Crystals that contain niobium compared by Drude plasma energy and mean nearest-neighbour distance

For 17 crystals that contain niobium the table gives Drude plasma energy and mean nearest-neighbour distance. The numbers were calculated with r2SCAN, run in the unnamed code. The mean atomic mass column comes from the formula alone, not from the calculations.

```
crystal            Drude plasma energy (eV)  mean nearest-neighbour distance (Å)  mean atomic mass (u)
NbC2 (P6/mmm)                         10.10                                2.030                  39.0
NbP2 (P6/mmm)                          8.73                                2.535                  51.6
NbMo2 (CdI2 type)                      7.96                                2.754                  94.9
TaNbMo2 (P2/m)                         7.62                                2.754                 116.4
TiNb2CN2 (I4/mmm)                      7.33                                2.126                  45.6
TaNbW2 (Cmm2)                          7.05                                2.737                 160.4
TaNbMo (I4mm)                          6.92                                2.771                 123.3
NbIr (Pmma)                            6.42                                2.760                 142.6
NbC (WC type)                          5.39                                2.273                  52.5
NbVC2 (R-3m)                           5.38                                2.142                  42.0
Nb2CN (P3m1)                           4.72                                2.030                  53.0
NbVB (P3m1)                            4.49                                2.160                  51.6
TiNbAl2 (I-4m2)                        3.94                                2.737                  48.7
Nb3In (P4/mmm)                         3.87                                2.873                  98.4
HfNbC2 (P-6m2)                         3.83                                2.301                  73.9
Hf2TiNbN2 (Amm2)                       3.79                                2.131                  87.6
NbVN2 (P-6m2)                          2.88                                2.122                  43.0
```

Sorting by Drude plasma energy does not put the mean nearest-neighbour distance in any recognisable order. NbC2 has the highest Drude plasma energy in the table, 10.10 eV, while NbVN2 has the lowest, 2.88 eV. The 3 crystals that contain vanadium have a mean Drude plasma energy of 4.25 eV. For the others it is 6.26 eV.